# Density and mean nearest-neighbour distance for crystals that contain chlorine

I ran PET-OMat-S calculations in UPET for 9 crystals that contain chlorine, and the table gives the resulting density and mean nearest-neighbour distance. The mean atomic mass is not a result of the calculations. It follows directly from the formula.

```
crystal,density (g/cm³),mean atomic mass (u),mean nearest-neighbour distance (Å)
SnPbCl4 (Pmn2_1),4.487,78,2.7615
SrCl2 (fluorite),3.011,53,3.0508
CuClF (half-Heusler),4.488,39,2.4203
Cs3Sb2Cl9 (P-3m1),3.163,69,2.8799
K2RuBr3Cl3 (R3m),3.222,58,2.6739
Na2AsH2Cl (Pm),2.147,26,2.1644
Cs3KTa2Cl12 (P-4m2),3.501,68,2.7090
PbCl2 (Pnma),5.459,93,2.8489
Li3AgPCl (R3m),2.629,33,2.3884
```

At the upper end of the density values is PbCl2 with 5.459 g/cm³. At the lower end is Na2AsH2Cl with 2.147 g/cm³. As a rule, though not without exceptions, a higher density goes together with a higher mean atomic mass in this table. This does not hold for CuClF and Cs3Sb2Cl9. Although the density of CuClF is higher (4.488 g/cm³ compared with 3.163 g/cm³), its mean atomic mass is lower (39 u compared with 69 u). Although its atoms are heavier, Cs3Sb2Cl9 is the less dense of the two. The reason is its larger volume per atom, 36.0 Å³ compared with 14.6 Å³ for CuClF, since density is mean atomic mass over volume per atom. SnPbCl4 and CuClF have nearly the same density (4.487 g/cm³ and 4.488 g/cm³), but clearly different mean atomic masses (78 u and 39 u).